# Computed mean nearest-neighbour distances, crystals that contain aluminium

The table below lists the mean nearest-neighbour distances of 15 crystals that contain aluminium, which we calculate with EAM in LAMMPS 22 Jul 2025. Unlike the other values, the mean atomic mass follows directly from the formula.

```
crystal	structure	mean nearest-neighbour distance (Å)	mean atomic mass (u)
Al2Cu	C2/m	2.629	39.2
AlCoCu2	R3m	2.563	53.3
Al3Cu4Ag3	P3m1	2.690	65.9
AlPb	R-3m	3.223	117.1
Al3CoNi2	P2_1/m	2.438	42.9
AlCuPt	half-Heusler	2.463	95.2
TiAl2	I4_1/amd	2.833	33.9
Al2Pd	antifluorite	2.620	53.5
Al5Ni	Cmmm	2.682	32.3
AlCuAg	R3m	2.706	66.1
AlCu4	R-3m	2.553	56.2
TaAl5	P6_322	2.851	52.6
Al5CoNi4	P4/mmm	2.451	42.9
TaAl3	I4/mmm	2.734	65.5
Al2Cu	CdI2 type	2.569	39.2
```

The mean nearest-neighbour distance ranges from 2.438 Å for Al3CoNi2 to 3.223 Å for AlPb. The mean atomic mass does not follow the mean nearest-neighbour distance in any clear way here. The mean nearest-neighbour distance of AlCuPt (2.463 Å) is close to that of Al5CoNi4 (2.451 Å), while their mean atomic masses differ clearly: 95.2 u against 42.9 u.